**Calculated minimum direct gaps for crystals that contain lithium**

Below are the calculated minimum direct gaps of 8 crystals that contain lithium. The calculations used G0W0@LDA as implemented in ABINIT. Before these calculations, all structures were relaxed with PBEsol. The mean atomic mass is not a result of the calculations, but follows directly from the chemical formula.

| crystal | structure | mean atomic mass (u) | minimum direct gap (eV) |
|---|---|---|---|
| BaLiBi | P-6m2 | 117.75 | 0.676 |
| Li3Bi | Fm-3m | 57.45 | 1.848 |
| LiCuO2 | C2/m | 25.62 | 2.048 |
| LiCu3O2 | R-3m | 38.26 | 2.226 |
| LiNbO3 | Amm2 | 29.57 | 5.095 |
| NaLiO | P4/nmm | 15.31 | 5.964 |
| LiBr | rock salt | 43.42 | 7.288 |
| LiF | rock salt | 12.97 | 13.992 |

As a rule, though not without exceptions, the minimum direct gap is smaller for crystals whose mean atomic mass is higher. A departure from this pattern is seen for LiBr and LiCuO2. Their mean atomic masses are 43.42 u and 25.62 u, so LiBr has the higher mean atomic mass, but the minimum direct gaps are 7.288 eV and 2.048 eV, so the minimum direct gap of LiBr is larger. The largest minimum direct gap in the table belongs to LiF (13.992 eV), the smallest to BaLiBi (0.676 eV).